We calculate surface energy and mean nearest-neighbour distance for 20 films that contain nickel with PET-OMat-S, using UPET, and list them below.

```
crystal          crystal structure    film  surface energy (J/m²)  mean nearest-neighbour distance (Å)
NiAg(11-20)                WC type   6.7 Å                   1.11                                 2.50
Fe4Ni(110)                    I4/m   4.4 Å                   2.56                                 2.40
NiPtSiGe(001)                 P2_1  14.1 Å                   0.95                                 2.37
AlCo2Ni(100)                I4/mmm   5.3 Å                   2.27                                 2.48
CeNi2SiGe(100)                I4mm   6.1 Å                   1.42                                 2.42
Al2NiPt(100)                  P2_1   4.7 Å                   1.50                                 2.46
NiRuSiSn(100)               Pmn2_1   5.5 Å                   1.61                                 2.36
Ni4SiGe(010)                Pmn2_1  15.0 Å                   1.85                                 2.33
FeCoNi2(110)                  Pmm2   8.1 Å                   2.05                                 2.44
FeNi4(100)                    C2/m  10.7 Å                   2.43                                 2.44
Ni3Sn(0001)               P6_3/mmc   4.2 Å                   1.33                                 2.51
LiNiO2(100)                   C2/m   7.2 Å                   1.20                                 1.90
NiAs(11-20)              NiAs type   5.4 Å                   0.99                                 2.35
Nb2Al3Ni(10-10)           P6_3/mmc   8.9 Å                   1.95                                 2.57
NiPd(110)                   P4/mmm   5.7 Å                   1.78                                 2.58
NiTe(10-10)              NiAs type   3.4 Å                   0.46                                 2.60
Ni2SiGe(010)                P2_1/m   6.7 Å                   1.50                                 2.28
Ni3Ag2Sn2(001)                C2/m   5.1 Å                   1.04                                 2.51
NiPdSi2(010)                Pmc2_1  11.7 Å                   1.52                                 2.35
Zr2Ni(101)                  I4/mcm   4.1 Å                   1.64                                 2.49
```

The mean nearest-neighbour distance ranges from 1.90 Å for LiNiO2(100) to 2.60 Å for NiTe(10-10). No clear trend links surface energy to mean nearest-neighbour distance in this table.